**Computed distance to the site's neighbours, substitution energy and change in volume per atom: antimony-doped crystals**

Each row of the table below is one of 7 antimony-doped crystals. The columns give the distance to the site's neighbours, substitution energy and change in volume per atom, which we calculated with PBEsol in VASP.

\begin{tabular}{lrrrrr}
\hline
crystal & crystal structure & defect & mean distance to neighbours (Å) & substitution energy (eV) & change in volume (\%) \\
\hline
CdPb3Te4 & R-3m & Sb-doped, cell of 32 atoms & 3.08 & 0.750 & 0.69 \\
Mg8SiGe3 & Pm-3m & Sb-doped, cell of 24 atoms & 2.91 & 0.079 & 2.17 \\
Li5GaTeN2 & P4/mmm & Sb-doped, cell of 36 atoms & 2.87 & 1.673 & -0.63 \\
InCo3SnS2 & R-3m & Sb-doped, cell of 28 atoms & 2.60 & 0.352 & -0.23 \\
Si & diamond & Sb-doped, cell of 54 atoms & 2.56 & 0.901 & 0.85 \\
MgZn2O3 & P-3m1 & Sb-doped, +3\% biaxial strain in the (0001) plane, cell of 24 atoms & 2.27 & 6.292 & 3.94 \\
TiSi4C5 & R3m & Sb-doped, cell of 40 atoms & 2.08 & 3.325 & 2.29 \\
\hline
\end{tabular}

The distance to the site's neighbours was largest for Sb-doped CdPb3Te4 at 3.08 Å and smallest for Sb-doped TiSi4C5 at 2.08 Å. The distance to the site's neighbours and the substitution energy tended to move in opposite directions. Crystals whose distance to the site's neighbours was larger mostly had a substitution energy that was lower. Not all crystals followed this. Compared with Sb-doped Mg8SiGe3, Sb-doped CdPb3Te4 had a larger distance to the site's neighbours, 3.08 Å against 2.91 Å, and still a higher substitution energy, 0.750 eV against 0.079 eV.